Calculated densities for crystals of space group Pmmm

We calculate the densities of 6 crystals of space group Pmmm with PBE, using VASP, and collect the results below. We take the mean atomic mass from the formula. It is not a calculation result.

| crystal | density (g/cm³) | mean atomic mass (u) |
|---|---|---|
| GaAs | 4.83 | 72.32 |
| GaP | 3.89 | 50.35 |
| RbP2 | 3.37 | 49.14 |
| GaN | 5.70 | 41.87 |
| KBe7 | 1.90 | 12.77 |
| Be | 1.51 | 9.01 |

The density ranges from 1.51 g/cm³ for Be up to 5.70 g/cm³ for GaN. A higher density usually goes with a higher mean atomic mass in this set. The trend fails for GaN against GaP: GaN leads in density (5.70 g/cm³ against 3.89 g/cm³), but its mean atomic mass is lower (41.87 u against 50.35 u). With a volume per atom of 21.47 Å³ against 12.19 Å³, the atoms of GaP take up more room than those of GaN. This makes GaP less dense despite its heavier atoms, since density is mean atomic mass over volume per atom. Averaged over the 3 crystals that contain gallium, the density is 4.81 g/cm³. The other crystals average 2.26 g/cm³. Moving one element down its group, the density shows no steady trend: GaN 5.70 g/cm³, GaP 3.89 g/cm³, GaAs 4.83 g/cm³.